### Minimum direct gap, mean nearest-neighbour distance and formation energy calculated for crystals of space group Cmcm

The table below lists the minimum direct gap, mean nearest-neighbour distance and formation energy of 17 crystals of space group Cmcm. All values were calculated with PBE in VASP.

| crystal | minimum direct gap (eV) | mean nearest-neighbour distance (Å) | formation energy (eV/atom) |
|---|---|---|---|
| AlF3 | 7.5 | 1.82 | -3.54 |
| Y2SiO5 | 3.8 | 1.92 | -3.09 |
| Al2SiO5 | 5.5 | 1.79 | -2.84 |
| LiTaO3 | 3.7 | 1.92 | -2.58 |
| NaNbO3 | 1.8 | 2.09 | -2.54 |
| LiZnF3 | 4.5 | 2.02 | -2.50 |
| Cs2LiCl3 | 5.1 | 2.79 | -1.93 |
| KLiZrS3 | 1.6 | 2.52 | -1.50 |
| LiH2ClO | 5.4 | 1.44 | -1.37 |
| Al2GaN3 | 2.3 | 1.90 | -0.91 |
| Nb3N5 | 1.1 | 1.99 | -0.90 |
| SrCuBiS3 | 1.5 | 2.57 | -0.90 |
| TlPbI3 | 2.2 | 3.31 | -0.78 |
| TlGeI3 | 1.8 | 3.12 | -0.57 |
| Zn3Se2S | 0.5 | 2.36 | -0.52 |
| Na2AuP | 0.4 | 2.67 | -0.49 |
| Li2AgSb | 0.2 | 2.79 | -0.42 |

As a rule, crystals with a higher formation energy are seen to have a smaller minimum direct gap, although there are exceptions. The trend does not hold everywhere. Compared with LiTaO3, LiH2ClO has a higher formation energy (-1.37 eV/atom against -2.58 eV/atom), but its minimum direct gap is larger (5.4 eV against 3.7 eV).

For the 3 crystals that contain aluminium, the minimum direct gap averages 5.1 eV. The remaining crystals average 2.4 eV. The largest minimum direct gap in the table is found for AlF3 (7.5 eV), and the smallest minimum direct gap for Li2AgSb (0.2 eV).